# On the maximum gap near the Fermi level, distance to the site's neighbours and change in volume per atom of point defects in crystals that contain tantalum

Below are the maximum gap near the Fermi level, distance to the site's neighbours and change in volume per atom of 8 point defects in crystals that contain tantalum. All values were calculated with r2SCAN in the unnamed plane-wave code.

```
crystal	crystal structure	defect	max. gap near the Fermi level (eV)	mean distance to neighbours (Å)	change in volume (%)
Ba4Ta2O9	P6_3/m	Nb-doped, cell of 30 atoms	4.377	1.882	0.0
Li2TaNbO6	R3	Zr-doped, cell of 40 atoms	3.929	2.088	1.3
TaNbO5	Amm2	W-doped, +2.4% biaxial strain in the (001) plane, cell of 28 atoms	1.982	1.952	-0.2
Mg2TaN3	C2/m	Sn-doped, cell of 36 atoms	1.886	2.183	0.9
Ta2O5	Cmmm	2% Se	1.754	2.541	0.2
Ta3NbN4O4	Cm	Mo-doped, cell of 48 atoms	1.261	2.034	-0.2
Ta2NiO6	P4_2/mnm	Cu-doped, cell of 36 atoms	0.961	2.096	0.3
TaRuSb	half-Heusler	Ir-doped, cell of 24 atoms	0.855	2.689	0.3
```

Crystals with a larger maximum gap near the Fermi level mostly had a smaller distance to the site's neighbours. Sn-doped Mg2TaN3 and Mo-doped Ta3NbN4O4 went against this. Sn-doped Mg2TaN3 had the larger maximum gap near the Fermi level, 1.886 eV against 1.261 eV, but its distance to the site's neighbours, 2.183 Å, was larger than the 2.034 Å of Mo-doped Ta3NbN4O4. For maximum gap near the Fermi level, the extremes were Nb-doped Ba4Ta2O9 at 4.377 eV and Ir-doped TaRuSb at 0.855 eV.